Calculated distance to the site's neighbours, change in volume per atom and maximum gap near the Fermi level of point defects in crystals that contain germanium

In this exercise we examine 6 point defects in crystals that contain germanium. The table reports their distance to the site's neighbours, change in volume per atom and maximum gap near the Fermi level, each calculated with PBEsol as implemented in VASP.

```
crystal    crystal structure                                            defect  mean distance to neighbours (Å)  change in volume (%)  max. gap near the Fermi level (eV)
Si13Ge                    Cm                                           7.69% P                             2.32                  −1.8                                0.26
SiGeO4                  Cmmm  25% Ga, −2.25% biaxial strain in the (001) plane                             1.91                   0.4                                3.66
Zn2GeSnO6                 R3                        Ga-doped, cell of 40 atoms                             1.99                   0.6                                1.48
Ge2SiN4                I-42d                        Ga-doped, cell of 28 atoms                             1.91                   0.8                                2.44
Ge3Sn3N8                 P-6                        Bi-doped, cell of 28 atoms                             2.18                   1.2                                0.21
Cd2GeSnO6                 R3                        Sb-doped, cell of 40 atoms                             2.01                   3.4                                0.53
```

The largest maximum gap near the Fermi level in the table belongs to SiGeO4 with 25% Ga (3.66 eV), the smallest to Bi-doped Ge3Sn3N8 (0.21 eV). In most cases, the crystals whose maximum gap near the Fermi level is larger are those whose distance to the site's neighbours is smaller. One exception is Si13Ge with 7.69% P. Its maximum gap near the Fermi level of 0.26 eV exceeds the 0.21 eV of Bi-doped Ge3Sn3N8, while its distance to the site's neighbours, at 2.32 Å, is larger than that of Bi-doped Ge3Sn3N8, at 2.18 Å.